The mean nearest-neighbour distance and maximum atomic spin moment of 10 sheets that contain sulfur were calculated with rev-vdW-DF2 by means of VASP. The values are reported in the table below.

```
crystal             form  mean nearest-neighbour distance (Å)  max. spin moment of an atom (μB)
MnBi2Te2S2  single layer                                2.816                              4.20
MnBi2S4         2 layers                                2.674                              4.27
HfVTe2S2    single layer                                2.547                              1.22
CrSbS3          2 layers                                2.412                              2.89
VS2         single layer                                2.353                              0.79
MnSiS3      single layer                                2.321                              2.40
MnSnP2S6        2 layers                                2.189                              4.21
MnNiP2S6    single layer                                2.142                              4.25
FePS3       single layer                                2.134                              3.22
CoC2S2N2        2 layers                                1.406                              0.77
```

The maximum atomic spin moment ranges from 0.77 μB for CoC2S2N2 to 4.27 μB for MnBi2S4. When the entries are compared, no systematic connection is found between the mean nearest-neighbour distance and the maximum atomic spin moment. For VS2 and MnSiS3 the mean nearest-neighbour distance is practically the same, 2.353 Å against 2.321 Å. The maximum atomic spin moment, however, is 0.79 μB in the one case and 2.40 μB in the other. Of the crystals listed, 5 contain manganese. Their mean maximum atomic spin moment is 3.87 μB, against 1.78 μB for the others.